### Calculated density of states near the Fermi level and outward shift of the neighbours of point defects in crystals that contain phosphorus

This table covers 10 point defects in crystals that contain phosphorus. The columns give density of states near the Fermi level and outward shift of the neighbours, calculated with r2SCAN+rVV10 in the unnamed code.

| crystal | crystal structure | defect | DOS within 0.4 eV of the Fermi level (states/eV per atom) | mean outward shift of neighbours (Å) |
|---|---|---|---|---|
| InBP2 | P3m1 | B-on-P antisite (3-fold site), cell of 36 atoms | 0.13 | -0.24 |
| V5P3N | P6_3/mcm | V vacancy (8-fold site), cell of 35 atoms | 0.75 | -0.08 |
| MoP | WC type | Mo vacancy, cell of 35 atoms | 0.38 | -0.04 |
| SrCaCu2P2 | P-3m1 | Ca vacancy, cell of 23 atoms | 0.21 | -0.03 |
| Sc7P3 | P6_3mc | P vacancy, cell of 39 atoms | 0.92 | -0.03 |
| CaCuP | P6_3/mmc | Ca vacancy, cell of 23 atoms | 0.20 | -0.02 |
| VCrP2Se8 | C2 | Se vacancy (site 2 of 4), cell of 35 atoms | 0.17 | 0.00 |
| TaNbAsP | Imm2 | P vacancy, cell of 35 atoms | 0.28 | 0.02 |
| LiNi2P2 | I4/mmm | P vacancy, cell of 24 atoms | 0.51 | 0.03 |
| Co2P | I4/mmm | Co vacancy, +1.5% biaxial strain in the (001) plane, cell of 23 atoms | 0.56 | 0.03 |

In this table, the outward shift of the neighbours does not follow the density of states near the Fermi level in any clear way. The density of states near the Fermi level is highest for the P vacancy in Sc7P3 (0.92 states/eV per atom) and lowest for the B-on-P antisite in InBP2 (0.13 states/eV per atom).